Calculated change in volume per atom and density of states near the Fermi level for antimony-doped crystals

This table lists the change in volume per atom and density of states near the Fermi level of 11 antimony-doped crystals. All values were calculated with PBEsol in CP2K.

```
crystal   crystal structure                                                                defect  change in volume (%)  DOS within 0.4 eV of the Fermi level (states/eV per atom)
Ge11Pb                 P3m1                                            Sb-doped, cell of 48 atoms                  −0.1                                                       0.16
SiGe2Sn                P3m1                                            Sb-doped, cell of 32 atoms                   2.5                                                       0.24
AgSnSe2                R-3m                                            Sb-doped, cell of 28 atoms                   0.3                                                       0.26
Si2Ge3Sn               P3m1                                            Sb-doped, cell of 24 atoms                   2.4                                                       0.16
Ge3Sn                   R3m  Sb-doped, +0.5% biaxial strain in the (0001) plane, cell of 28 atoms                   1.2                                                       0.15
LaSn3            Cu3Au type                                            Sb-doped, cell of 32 atoms                   0.0                                                       0.55
TiPdGe                P-62m                                            Sb-doped, cell of 27 atoms                   2.3                                                       0.62
Pt3SiGe                Cmcm                                            Sb-doped, cell of 30 atoms                   1.7                                                       0.32
Ti2SnC             P6_3/mmc  Sb-doped, +1.6% biaxial strain in the (0001) plane, cell of 32 atoms                  −0.3                                                       0.51
PtTe2             CdI2 type                                            Sb-doped, cell of 27 atoms                   2.7                                                       0.41
Cd2SnSe3              P-3m1                                            Sb-doped, cell of 24 atoms                   0.0                                                       0.13
```

The largest change in volume per atom belongs to Sb-doped PtTe2 (2.7 %). The smallest change in volume per atom belongs to Sb-doped Ti2SnC (−0.3 %). Knowing the change in volume per atom of a crystal in this table does not tell you much about its density of states near the Fermi level. The 3 crystals that contain silicon have a mean change in volume per atom of 2.2 %. For the others the mean is 0.8 %.